Point defects in crystals that contain platinum: calculated distance to the site's neighbours and change in volume per atom

Calculated values only: distance to the site's neighbours and change in volume per atom of 12 point defects in crystals that contain platinum, obtained with the unnamed code at the r2SCAN level.

| crystal | crystal structure | defect | mean distance to neighbours (Å) | change in volume (%) |
|---|---|---|---|---|
| Pt3Sn4 | R-3m | 6.25% Pb | 2.95 | 0.8 |
| PtBi2 | Pa-3 | 25% Ag | 2.90 | 2.8 |
| AuPt7 | Fm-3m | 3.57% Pd | 2.80 | -0.1 |
| ZnAgPt2 | P4/mmm | Li-doped, cell of 32 atoms | 2.73 | -1.1 |
| Ni2Pt2Si3Ge | P4mm | Sb-doped, −2% biaxial strain in the (001) plane, cell of 32 atoms | 2.72 | 1.6 |
| Pt2Si | P-62m | 16.7% Ni | 2.72 | -2.9 |
| PtRu5 | P-6m2 | Cu-doped, +1.5% biaxial strain in the (0001) plane, cell of 24 atoms | 2.70 | -0.3 |
| Li2Ga4PtRh | R-3m | 25% Pd, +2% biaxial strain in the (0001) plane | 2.70 | 0.2 |
| Al3CuPt | P3m1 | Pd-doped, +2% biaxial strain in the (0001) plane, cell of 45 atoms | 2.68 | 0.0 |
| CoPtSi2 | Pmc2_1 | 12.5% In | 2.65 | 3.9 |
| BaPtP | P2_13 | Se-doped, cell of 48 atoms | 2.63 | 0.9 |
| Ti2Pt2SiGe | P-4m2 | 12.5% Ta, −0.75% biaxial strain in the (001) plane | 2.53 | 0.6 |

Here the distance to the site's neighbours gives no useful hint about the change in volume per atom.